Calculated ionisation energy and minimum direct gap for films with (100) faces

The 12 films with (100) faces in the table come with their ionisation energy and minimum direct gap. These are r2SCAN+rVV10 results from the unnamed code. All calculations start from structures relaxed with PBEsol.

| crystal | crystal structure | film | ionisation energy (eV) | minimum direct gap (eV) |
|---|---|---|---|---|
| ZrO2(100) | – | 8 Å, O at the surface | 7.65 | 4.038 |
| HfO2(100) | Pca2_1 | 7.8 Å | 7.53 | 4.540 |
| SiGeN2O(100) | P2_1 | 9.6 Å | 7.04 | 3.551 |
| Zr3S2O4(100) | – | 8 Å, S at the surface | 6.89 | 2.178 |
| NaLiAl2Se4(100) | C222_1 | 9.1 Å | 5.04 | 1.462 |
| AlIn2Cu3O6(100) | C2/m | 15.2 Å | 5.02 | 0.949 |
| Ga5Sb3AsP(100) | – | 8 Å, P at the surface | 5.00 | 1.016 |
| Ga5Sb3AsN(100) | – | 8 Å, N at the surface | 4.93 | 1.024 |
| Ga5Sb3As2(100) | – | 8 Å, As at the surface | 4.92 | 0.956 |
| Al3Ga2Sb5(100) | C2 | 19.4 Å | 4.70 | 0.678 |
| Mg4ZnO5(100) | C2/m | 17.2 Å | 4.43 | 0.573 |
| SrYCoO4(100) | I4mm | 3.7 Å | 3.60 | 1.150 |

A higher ionisation energy mostly goes with a larger minimum direct gap here. AlIn2Cu3O6(100) breaks the pattern when set beside SrYCoO4(100). Its ionisation energy is higher (5.02 eV against 3.60 eV). Its minimum direct gap, however, is smaller (0.949 eV against 1.150 eV).